The table below lists the mean nearest-neighbour distance and minimum direct gap of 7 crystals of space group Fd-3m. All values were calculated with r2SCAN in VASP 6.6.1.

```
crystal  mean nearest-neighbour distance (Å)  minimum direct gap (eV)
KAlO2                                   2.12                      3.7
WN2                                     1.84                      0.9
Sn3N4                                   2.12                      0.9
NaAlO2                                  2.11                      2.1
RbAlO2                                  2.13                      4.3
CsAlO2                                  2.16                      5.4
KTaO3                                   2.14                      4.2
```

There is a general tendency for a larger mean nearest-neighbour distance to go with a larger minimum direct gap. Do not expect it to hold for every pair. A case that breaks the pattern is Sn3N4. Its mean nearest-neighbour distance of 2.12 Å is larger than the 2.11 Å of NaAlO2, and yet its minimum direct gap, at 0.9 eV, is smaller than the 2.1 eV of NaAlO2. Of all entries, CsAlO2 has the largest mean nearest-neighbour distance (2.16 Å) and WN2 has the smallest mean nearest-neighbour distance (1.84 Å). Consider NaAlO2 2.11 Å, KAlO2 2.12 Å, RbAlO2 2.13 Å, CsAlO2 2.16 Å. Only one element differs between neighbours, moving down a group, and the mean nearest-neighbour distance grows at each step. Sn3N4 and RbAlO2 are almost equal in mean nearest-neighbour distance, at 2.12 Å and 2.13 Å. In minimum direct gap they are clearly apart, at 0.9 eV and 4.3 eV.